## Distance to the site's neighbours and change in volume per atom of point defects in crystals that contain hafnium from calculation

Here I collect 9 point defects in crystals that contain hafnium and give their distance to the site's neighbours and change in volume per atom, each calculated with r2SCAN+D3(BJ) using VASP.

| crystal | crystal structure | defect | mean distance to neighbours (Å) | change in volume (%) |
|---|---|---|---|---|
| ZrHfSe2S2 | P-3m1 | Bi-doped, cell of 24 atoms | 2.7133 | 1.25 |
| HfTiSe2S2 | P3m1 | Bi-doped, cell of 24 atoms | 3.0774 | 0.36 |
| HfSnSe2S2 | P3m1 | Sb-doped, cell of 24 atoms | 2.8816 | 0.13 |
| HfS2 | CdI2 type | Er-doped, cell of 27 atoms | 2.6568 | 0.11 |
| HfSiTe | P4/nmm | 12.5% Zr | 2.8554 | -0.08 |
| Hf2TeSe2S | P3m1 | 25% Cl | 2.6941 | -0.18 |
| Hf2TiTe2Se4 | P3m1 | 12.5% Br | 2.7626 | -0.85 |
| ZrHf2Se4S2 | Cm | As-doped, cell of 27 atoms | 2.6532 | -1.24 |
| ZrHf3Se3S5 | Cm | V-doped, cell of 24 atoms | 2.4865 | -2.11 |

The largest distance to the site's neighbours in the table belongs to Bi-doped HfTiSe2S2, at 3.0774 Å, and the smallest to V-doped ZrHf3Se3S5, at 2.4865 Å. Crystals with a larger distance to the site's neighbours mostly have a larger change in volume per atom as well. The tendency does not hold for Hf2TiTe2Se4 with 12.5% Br and Er-doped HfS2. The distance to the site's neighbours of Hf2TiTe2Se4 with 12.5% Br is 2.7626 Å and that of Er-doped HfS2 is 2.6568 Å, but the change in volume per atom of Hf2TiTe2Se4 with 12.5% Br, -0.85 %, is smaller than the 0.11 % of Er-doped HfS2. A further exception is Sb-doped HfSnSe2S2. Its distance to the site's neighbours is larger than that of Bi-doped ZrHfSe2S2 (2.8816 Å against 2.7133 Å), yet its change in volume per atom is smaller (0.13 % against 1.25 %).